# Crystals that contain zinc: effective hole mass and effective electron mass

For 9 crystals that contain zinc we tabulate the effective hole mass and effective electron mass. These are computed results, obtained with r2SCAN using GPAW. The mean atomic mass in the table is not a calculated result. It follows directly from the chemical formula.

| crystal | structure | mean atomic mass (u) | hole mass (mₑ) | electron mass (mₑ) |
|---|---|---|---|---|
| MgTi2ZnO6 | C2/c | 28.14 | 3.547 | 2.5 |
| Ba2ZnB2O6 | R-3m | 41.60 | 1.289 | 0.5 |
| MgZnSi2As4 | I-4 | 55.69 | 0.226 | 0.4 |
| Mg4ZnSe2S3 | Imm2 | 41.67 | 0.885 | 0.2 |
| Mg2Zn2SeS3 | Cm | 44.32 | 0.534 | 0.2 |
| Zn5Cd3S8 | P3m1 | 57.54 | 0.637 | 0.2 |
| Zn12Te10SeS | P1 | 90.48 | 0.287 | 0.1 |
| ZnCd2Se3 | I-4m2 | 87.85 | 0.246 | 0.1 |
| Mg3Zn3In4N8 | C2 | 46.69 | 0.190 | 0.1 |

There is a tendency, rather than a strict rule, for a larger effective hole mass to accompany a larger effective electron mass. One case running against this is Mg4ZnSe2S3, whose effective hole mass (0.885 mₑ) exceeds that of MgZnSi2As4 (0.226 mₑ) while its effective electron mass (0.2 mₑ) is smaller than that of MgZnSi2As4 (0.4 mₑ). The effective hole mass ranges from 0.190 mₑ for Mg3Zn3In4N8 up to 3.547 mₑ for MgTi2ZnO6. Bear in mind that such calculations say nothing about whether each of these crystals can be made. Some are known only on paper.